Listed here are 6 crystals that contain sulfur and their maximum zone-centre phonon frequency without LO shift, birefringence and minimum direct gap, each value calculated by Quantum ESPRESSO with PBE+D3(BJ).

| crystal | structure | max. phonon at Γ, no LO shift (cm⁻¹) | birefringence, extraordinary less ordinary index | minimum direct gap (eV) |
|---|---|---|---|---|
| CdS | zinc blende | 233.92 | 0.0000 | 1.080 |
| MgS | rock salt | 255.17 | 0.0000 | 3.954 |
| Rb2S | antifluorite | 148.25 | 0.0000 | 2.470 |
| AlPS4 | P-42c | 588.52 | −0.0209 | 2.787 |
| Al2SeS | P-6m2 | 483.20 | −0.3329 | 2.346 |
| Al4SeS3 | P3m1 | 490.77 | −0.3373 | 2.373 |

Crystals with a higher birefringence mostly have a lower maximum zone-centre phonon frequency without LO shift, with some exceptions. One exception: the birefringence of AlPS4 is higher than that of Al2SeS, -0.0209 against -0.3329, yet its maximum zone-centre phonon frequency without LO shift, 588.52 cm⁻¹, is higher than 483.20 cm⁻¹. For the 3 crystals that contain aluminium, mean birefringence is -0.2304. For all others it is 0.0000.